Maximum atomic spin moment and maximum gap near the Fermi level for a set of point defects in crystals that contain chromium

The table below lists the maximum atomic spin moment and maximum gap near the Fermi level of 13 point defects in crystals that contain chromium, calculated with r2SCAN in VASP. The geometries were not relaxed in these calculations but taken from an earlier relaxation with PBEsol.

```
crystal      crystal structure                                      defect  max. spin moment of an atom (μB)  max. gap near the Fermi level (eV)
CrH12IN4Cl2               C2/m          I-on-Cl antisite, cell of 40 atoms                              2.95                                2.63
NaLiCrO4                  Cmcm                  Ta-doped, cell of 28 atoms                              0.26                                2.58
Li3CrO4                 Pmn2_1  Li vacancy (site 2 of 2), cell of 31 atoms                              0.79                                2.47
CrF3                      R-3c                  Ni-doped, cell of 32 atoms                              2.85                                1.97
ZnCr2O4                 spinel                Zn vacancy, cell of 27 atoms                              2.75                                1.55
CuCrO2                    C2/m                  Co-doped, cell of 32 atoms                              2.81                                1.46
NaCrS2                    R-3m                  Ni-doped, cell of 28 atoms                              3.01                                0.83
CrAuS2                    R-3m            C interstitial, cell of 33 atoms                              2.96                                0.82
CrCuS2                     R3m          S-on-Cu antisite, cell of 28 atoms                              3.00                                0.71
MnCrO4                  P2_1/m                                     12.5% N                              2.87                                0.56
MgCr2O4               I4_1/amd         Cr-on-Mg antisite, cell of 28 atoms                              3.47                                0.53
CrFeO3                     R-3                  Pt-doped, cell of 40 atoms                              3.96                                0.50
HfCrCuSe4                 P2/m         Cu-on-Cr antisite, cell of 28 atoms                              3.08                                0.22
```

The maximum atomic spin moment and the maximum gap near the Fermi level tend to move in opposite directions: where the maximum atomic spin moment is larger, the maximum gap near the Fermi level is mostly smaller. The tendency does not hold for the I-on-Cl antisite in CrH12IN4Cl2 and the Zn vacancy in ZnCr2O4. Although the maximum atomic spin moment of the I-on-Cl antisite in CrH12IN4Cl2 is larger (2.95 μB, compared with 2.75 μB), its maximum gap near the Fermi level of 2.63 eV is larger than the 1.55 eV of the Zn vacancy in ZnCr2O4. The maximum atomic spin moment ranges from 0.26 μB for Ta-doped NaLiCrO4 to 3.96 μB for Pt-doped CrFeO3. Although the maximum atomic spin moment is almost identical for Ni-doped CrF3 and MnCrO4 with 12.5% N, at 2.85 μB and 2.87 μB, their maximum gap near the Fermi level differs markedly: 1.97 eV against 0.56 eV.